# Calculated band gaps of crystals of space group C2/m

For 14 crystals of space group C2/m, the band gaps were calculated with AM05, using SIESTA 5.4.2. The results are given in the table below. The mean atomic mass in the table is not a result of the calculations. It follows directly from the formula.

```
crystal     band gap (eV)  mean atomic mass (u)
Bi2P2S3               0.0                    82
InCu2                 0.0                    81
BaBiO3                0.0                    79
KSrFe4As4             0.0                    65
Hf2In2O7              2.6                    64
Y2AlSi2Sn             0.0                    63
GaInN2                0.2                    53
ScIn2Cu3O6            1.1                    47
InAlN2                1.5                    42
TiNbN2                0.0                    42
NbCuO3                1.2                    41
Ga2O3                 2.0                    37
HfSi3O8               3.3                    33
MgH4Cl2O2             5.5                    15
```

The mean atomic mass of KSrFe4As4 (65 u) is close to that of Hf2In2O7 (64 u), but the band gap is clearly different, at 0.0 eV against 2.6 eV. In most cases, a higher mean atomic mass goes together with a smaller band gap. One exception: Hf2In2O7 has a higher mean atomic mass than TiNbN2 (64 u against 42 u), while the band gap of Hf2In2O7 is larger (2.6 eV against 0.0 eV). The mean band gap is 2.2 eV for the 7 crystals that contain oxygen, and 0.2 eV for all the others.